Results for crystals of three elements: Poisson's ratio, transverse speed of sound, longitudinal speed of sound and mean nearest-neighbour distance

The table below lists the Poisson's ratio, transverse speed of sound, longitudinal speed of sound and mean nearest-neighbour distance of 10 crystals of three elements, all calculated with SevenNet-0+D3(BJ) in SevenNet.

```
crystal	structure	Poisson's ratio	transverse speed of sound (km/s)	longitudinal speed of sound (km/s)	mean nearest-neighbour distance (Å)
CsPbI3	cubic perovskite	0.3570	1.062	2.251	3.41
HfTiSe4	P2_1	0.3272	1.796	3.543	2.59
TiPdGe	half-Heusler	0.4645	1.177	4.575	2.55
MgMnSe2	P-4m2	0.3883	1.690	3.954	2.54
BaSnO3	cubic perovskite	0.2467	3.474	5.992	2.25
K2PdF6	Fm-3m	0.3261	1.721	3.388	2.17
Ga2InN3	Immm	0.3087	3.437	6.534	2.13
YAlO3	Imma	0.2972	4.101	7.634	1.96
Al3InO6	R3	0.2843	4.463	8.130	1.90
SiCO4	C222_1	0.0993	4.530	6.791	1.43
```

CsPbI3 has the largest mean nearest-neighbour distance in the table, at 3.41 Å, and SiCO4 has the smallest mean nearest-neighbour distance, at 1.43 Å. Crystals with a larger mean nearest-neighbour distance tend to have a lower transverse speed of sound, though not necessarily without exceptions. One exception is given by HfTiSe4 and MgMnSe2: the mean nearest-neighbour distance is larger for HfTiSe4 (2.59 Å) than for MgMnSe2 (2.54 Å), while the transverse speed of sound is higher for HfTiSe4 (1.796 km/s) than for MgMnSe2 (1.690 km/s). For K2PdF6 and Ga2InN3 the mean nearest-neighbour distance is nearly the same, 2.17 Å and 2.13 Å, whereas the transverse speed of sound differs clearly: 1.721 km/s for K2PdF6 and 3.437 km/s for Ga2InN3.